Heat capacity at 300 K and shear modulus of crystals of space group P4/mmm from calculation

Calculated heat capacity at 300 K and shear modulus of 13 crystals of space group P4/mmm are collected in the table. All values were obtained with PET-OMAD-S in UPET 0.3.1.

```
crystal  isobaric heat capacity at 300 K (J/(K·mol of atoms))  shear modulus (GPa)
TiAl                                                    22.57                 61.8
RuOsSi2                                                 22.67                122.2
ScAlIr2                                                 22.99                101.6
Sc2AsP                                                  23.01                 54.7
ZrAl                                                    23.23                 53.0
NiRu                                                    23.66                126.7
VPd                                                     23.66                117.5
CuRu                                                    23.96                 43.5
InPt5P                                                  24.24                 61.3
Sc2AgRh                                                 24.29                 41.7
ScAlIn2                                                 24.43                 35.4
AgPd                                                    24.63                 48.0
SrCa                                                    25.11                  7.5
```

The shear modulus mostly decreases as the heat capacity at 300 K increases. Compared with TiAl, NiRu has a higher heat capacity at 300 K (23.66 J/(K·mol of atoms) against 22.57 J/(K·mol of atoms)) but a higher shear modulus (126.7 GPa against 61.8 GPa), contrary to the trend. VPd and Sc2AsP likewise do not follow the tendency. The heat capacity at 300 K is higher for VPd (23.66 J/(K·mol of atoms)) than for Sc2AsP (23.01 J/(K·mol of atoms)), whereas the shear modulus is higher for VPd (117.5 GPa) than for Sc2AsP (54.7 GPa). NiRu has the highest shear modulus in the table, and SrCa has the lowest shear modulus. The mean shear modulus is 97.5 GPa among the 3 crystals that contain ruthenium and 58.2 GPa among the rest. Although their heat capacity at 300 K is almost equal, at 22.57 J/(K·mol of atoms) for TiAl and 22.67 J/(K·mol of atoms) for RuOsSi2, the two differ clearly in shear modulus: 61.8 GPa against 122.2 GPa.